A computational survey of defect formation energy, gap between filled and empty levels and outward shift of the neighbours in point defects in crystals that contain aluminium

I calculated the defect formation energy, gap between filled and empty levels and outward shift of the neighbours of 6 point defects in crystals that contain aluminium with PBEsol in VASP 6.6.1 and list the results in the table below.

| crystal | crystal structure | defect | defect formation energy (eV) | gap between filled and empty levels (eV) | mean outward shift of neighbours (Å) |
|---|---|---|---|---|---|
| ScAlInN3 | P3m1 | In-on-Al antisite, cell of 24 atoms | 3.24 | 1.60 | 0.105 |
| Al5GaSb6 | Pm | Sb vacancy (site 5 of 6), cell of 23 atoms | 3.22 | 0.00 | -0.243 |
| GaAlAs2 | Cm | As vacancy (site 6 of 6), cell of 35 atoms | 3.21 | 0.00 | -0.163 |
| AlGa2As2P | I-4m2 | P-on-Ga antisite, cell of 30 atoms | 2.45 | 0.35 | 0.041 |
| AlGaIn2N4 | I-4 | In-on-Ga antisite, cell of 32 atoms | 1.44 | 0.91 | 0.159 |
| AlIn5N6 | P3m1 | Al-on-In antisite (site 5 of 5), cell of 36 atoms | -2.79 | 0.06 | -0.207 |

I find a mean gap between filled and empty levels of 0.86 eV for the 3 crystals that contain indium, and of 0.12 eV for all others. In general, the gap between filled and empty levels is larger where the outward shift of the neighbours is larger, although the trend is not strict. Compare the As vacancy in GaAlAs2 and the Al-on-In antisite in AlIn5N6. The outward shift of the neighbours of the As vacancy in GaAlAs2 is larger (-0.163 Å against -0.207 Å), but its gap between filled and empty levels is smaller (0.00 eV against 0.06 eV), contrary to the tendency. The defects are treated as neutral, and each energy assumes that atoms are exchanged with the pure elements.